### Formation energy, density and mean nearest-neighbour distance for a set of crystals that contain palladium

Values of formation energy, density and mean nearest-neighbour distance were computed with PBEsol in VASP 6.6.1 for 19 crystals that contain palladium. They are listed below.

| crystal | formation energy (eV/atom) | density (g/cm³) | mean nearest-neighbour distance (Å) |
|---|---|---|---|
| AuPd2 (CdI2 type) | -0.0264 | 14.775 | 2.7549 |
| TaPd (CsCl type) | -0.0198 | 14.659 | 2.7652 |
| Pd3Pt (Cu3Au type) | -0.0215 | 14.614 | 2.7441 |
| CoNi12PdPt2 (Fmm2) | -0.0046 | 11.538 | 2.4634 |
| In2AuPd (P3m1) | -0.1019 | 11.248 | 2.7503 |
| PdPt2RuSi4 (Pm) | -0.7316 | 10.198 | 2.4141 |
| TiFeNi3Pd3 (P-4m2) | -0.3002 | 9.823 | 2.5636 |
| Pd3PtSi2Ge2 (Pm) | -0.5818 | 9.718 | 2.4541 |
| TiZnPd2 (Heusler) | -0.5877 | 9.370 | 2.6575 |
| Mn2FeNi12Pd (Pmmm) | -0.0441 | 9.258 | 2.4631 |
| Fe5Co4Pd (P4/mmm) | -0.0106 | 9.034 | 2.4382 |
| La2Al3Ga3Pd2Pt2 (P-3m1) | -0.8780 | 8.954 | 2.6936 |
| AgPdSnSb (P3m1) | -0.2645 | 8.823 | 2.7346 |
| Pd3Si2 (P-3m1) | -0.5410 | 8.428 | 2.4716 |
| Pd4Te3Se4S (P1) | -0.2841 | 7.718 | 2.5352 |
| BaPdS3 (P6_3/mmc) | -0.9896 | 5.114 | 2.5606 |
| Mg6AuPd (P4/mmm) | -0.3397 | 5.074 | 2.9433 |
| Sr2MgPdO4 (P4/mmm) | -1.7806 | 4.441 | 2.0780 |
| Na2PdF4 (P2_1/c) | -2.1051 | 3.913 | 2.0556 |

For most crystals in the table, a higher formation energy corresponds to a higher density. This does not hold for AgPdSnSb and PdPt2RuSi4: AgPdSnSb has the higher formation energy of the two, -0.2645 eV/atom compared with -0.7316 eV/atom, while its density of 8.823 g/cm³ is lower than the 10.198 g/cm³ of PdPt2RuSi4. The density is highest for AuPd2 (14.775 g/cm³) and lowest for Na2PdF4 (3.913 g/cm³).